**Data for films with (010) faces: density of states near the Fermi level and work function**

Calculations with LDA in SIESTA were performed for 11 films with (010) faces, and the resulting density of states near the Fermi level and work function are collected in the table below. Prior to these calculations, all structures were relaxed with PBEsol.

```
crystal	crystal structure	film	DOS within 0.2 eV of the Fermi level (states/eV per atom)	work function (eV)
FeCo(010)	Cmme	4.0 Å	1.1	4.96
TiSi(010)	Pnma	3.6 Å	0.9	4.25
Al3Ir(010)	C2/m	4.4 Å	0.7	4.42
WMoSi3Ge(010)	Amm2	6.9 Å	0.7	4.39
Ag3O4(010)	P2_1/c	9.2 Å	0.6	6.47
CoPtSi2(010)	Pmc2_1	5.9 Å	0.5	4.77
PtIrSi2(010)	Pmc2_1	6.0 Å	0.4	3.72
Ni2SiGe(010)	P2_1/m	6.7 Å	0.4	4.70
PtGe(010)	Pnma	7.4 Å	0.4	4.93
Al2SbAs(010)	Cm	7.9 Å	0.4	4.53
CuAuTe(010)	Cmcm	8.9 Å	0.3	4.33
```

The work function and the density of states near the Fermi level do not appear to be related in any clear way here.